Results for single layers that contain tellurium, mean nearest-neighbour distance and density of states near the Fermi level

Below are the mean nearest-neighbour distance and density of states near the Fermi level for 12 single layers that contain tellurium, calculated with PBEsol as implemented in VASP.

| crystal | mean nearest-neighbour distance (Å) | DOS within 0.2 eV of the Fermi level (states/eV per atom) |
|---|---|---|
| TaWTeS3 | 2.464 | 0.49 |
| Nb2W2Te3SeS4 | 2.501 | 0.67 |
| Ga3Hg3Te2Se4 | 2.518 | 0.24 |
| Na3Ga3Te2Se4 | 2.549 | 0.29 |
| Ta2Nb2TeSe7 | 2.598 | 0.64 |
| ZnAl2Te4 | 2.632 | 0.21 |
| AlInTe2Se | 2.772 | 0.29 |
| In2Te2S | 2.782 | 0.30 |
| HfSn2Te4Se2 | 2.782 | 0.24 |
| NbSnTe4 | 2.810 | 0.31 |
| GeSnTe4 | 2.829 | 0.60 |
| GaGeSbTe4 | 2.861 | 0.42 |

The density of states near the Fermi level does not follow the mean nearest-neighbour distance in any clear way in this set. The 3 crystals that contain niobium have a mean density of states near the Fermi level of 0.54 states/eV per atom, against 0.34 states/eV per atom for the rest.